## Calculated lattice parameter a and elastic constant C33 of crystals of space group P312

For 10 crystals of space group P312, I ran MACE-MPA-0 calculations in MACE 0.3.16 and collected the lattice parameter a and elastic constant C33 in the table below.

\begin{tabular}{lrr}
\hline
crystal & a (Å) & C33 (GPa) \\
\hline
PbBiSbO6 & 5.518 & 75.7 \\
CaZrMoO6 & 5.380 & 82.9 \\
CaHfMoO6 & 5.339 & 87.2 \\
CaMoSnO6 & 5.366 & 91.9 \\
BaNbAsO6 & 5.230 & 112.8 \\
PbSbAsO6 & 5.176 & 117.2 \\
LuTiTeO6 & 5.247 & 172.1 \\
LuTiSeO6 & 5.068 & 190.0 \\
LuTiSO6 & 4.843 & 234.9 \\
Al7Ni3WMo & 4.816 & 281.6 \\
\hline
\end{tabular}

The extremes of the elastic constant C33 are Al7Ni3WMo at 281.6 GPa and PbBiSbO6 at 75.7 GPa. The lattice parameter a and the elastic constant C33 tend to move in opposite directions in this table. CaMoSnO6 has a larger lattice parameter a than CaHfMoO6 (5.366 Å vs. 5.339 Å), yet the elastic constant C33 of CaMoSnO6 is higher: 91.9 GPa vs. 87.2 GPa.